### Table of iron-doped crystals with maximum atomic spin moment and density of states near the Fermi level

Here are 6 iron-doped crystals with their maximum atomic spin moment and density of states near the Fermi level. These values come from r2SCAN+rVV10 calculations run in VASP 6.6.1.

```
crystal   crystal structure                      defect  max. spin moment of an atom (μB)  DOS within 0.4 eV of the Fermi level (states/eV per atom)
VPtS4                 P-3m1  Fe-doped, cell of 24 atoms                               1.9                                                       0.47
NiTeSe                 P3m1  Fe-doped, cell of 27 atoms                               2.7                                                       0.48
SnO                  P4/nmm  Fe-doped, cell of 32 atoms                               3.6                                                       0.03
NbMoSe3S               P3m1  Fe-doped, cell of 36 atoms                               2.2                                                       0.47
PtSe2             CdI2 type  Fe-doped, cell of 27 atoms                               1.2                                                       0.21
Pt2Se3S                P3m1  Fe-doped, cell of 24 atoms                               1.3                                                       0.21
```

Density of states near the Fermi level and maximum atomic spin moment don't seem to be connected in any obvious way here.